# Maximum atomic spin moments for crystals that contain gadolinium

For 6 crystals that contain gadolinium I ran LDA calculations in FLEUR. The table gives the resulting maximum atomic spin moments. The geometries come from an earlier PBEsol relaxation. The mean atomic mass is not a calculated result. It follows from the formula.

| crystal | structure | mean atomic mass (u) | max. spin moment of an atom (μB) |
|---|---|---|---|
| GdZnTl | P6_3/mmc | 142 | 6.98 |
| GdAg | CsCl type | 133 | 6.93 |
| KGdTe2 | R-3m | 113 | 6.90 |
| LaGdSi4 | I-4m2 | 68 | 6.84 |
| GdYSi4 | I-4m2 | 60 | 6.83 |
| GdScSi4 | I-4m2 | 52 | 6.84 |

- Of all entries, GdZnTl has the largest maximum atomic spin moment (6.98 μB) and GdYSi4 the smallest (6.83 μB).
- Crystals with a higher mean atomic mass mostly have a larger maximum atomic spin moment too.
- Compare GdYSi4 and GdScSi4. The mean atomic mass of GdYSi4 is higher (60 u against 52 u), but its maximum atomic spin moment, 6.83 μB, is smaller than that of GdScSi4, 6.84 μB.
- Mean maximum atomic spin moment: 6.84 μB for the 3 crystals that contain silicon, 6.94 μB for the rest.